## Computed mean nearest-neighbour distance, elastic constant C13, elastic constant C44 and formation energy, crystals of space group P4/mmm that contain chlorine

For 9 crystals of space group P4/mmm that contain chlorine, mean nearest-neighbour distance, elastic constant C13, elastic constant C44 and formation energy were calculated with MACE-MPA-0+D3(BJ), using MACE. The results are collected below.

```
crystal	mean nearest-neighbour distance (Å)	C13 (GPa)	C44 (GPa)	formation energy (eV/atom)
CuAgCl2	2.65	52	9.2	-0.391
LiAgCl2	2.68	30	10.8	-1.256
NaAgCl2	2.77	22	9.5	-1.306
SrCaPCl	2.87	16	22.2	-1.738
CsRbPb2Cl6	3.06	9	5.2	-1.692
CsPbBr2Cl	3.14	9	5.7	-1.612
CsSnBr2Cl	3.07	8	7.3	-1.572
Cs2BaPbCl6	3.12	6	4.2	-2.088
CsBaBr2Cl	3.31	2	2.3	-2.321
```

CuAgCl2 and CsBaBr2Cl mark the two ends of the range in elastic constant C13, with 52 GPa and 2 GPa. For most crystals, the larger the mean nearest-neighbour distance, the lower the elastic constant C13. CsPbBr2Cl and CsSnBr2Cl go against this. CsPbBr2Cl has the larger mean nearest-neighbour distance (3.14 Å against 3.07 Å), yet its elastic constant C13, 9 GPa, is higher than that of CsSnBr2Cl, 8 GPa. Splitting the table by whether the crystals contain silver gives a mean elastic constant C13 of 35 GPa for those 3 and 8 GPa for the others.